## Calculated values of density and volume per atom for crystals of space group I4_1/amd

Listed below are the density and volume per atom of 14 crystals of space group I4_1/amd, as calculated with PBE in the unnamed code. No calculation is required for the mean atomic mass, which is determined by the formula.

```
crystal,density (g/cm³),mean atomic mass (u),volume per atom (Å³)
Al,2.6,27.0,17.46
SnH2,4.7,40.2,14.22
Sc,3.0,45.0,24.76
Ti,4.6,47.9,17.46
Cr,7.0,52.0,12.34
InP2,3.5,58.9,27.64
Cu,8.0,63.5,13.18
Zn,6.3,65.4,17.34
AuSi2,5.7,84.4,24.63
Ru,10.8,101.1,15.50
Cs,1.8,132.9,122.98
PtSb2,10.4,146.2,23.37
Ta,15.3,180.9,19.68
Re,18.8,186.2,16.48
```

Values of the density range from 1.8 g/cm³ for Cs to 18.8 g/cm³ for Re. Crystals with a higher mean atomic mass tend to have a higher density as well. One deviation is seen for Cs compared with Cr: the mean atomic mass is higher for Cs (132.9 u) than for Cr (52.0 u), whereas the density of Cs (1.8 g/cm³) is lower than that of Cr (7.0 g/cm³). The lower density of Cs compared with Cr is due to its larger volume per atom, 122.98 Å³ against 12.34 Å³. This outweighs the heavier atoms of Cs.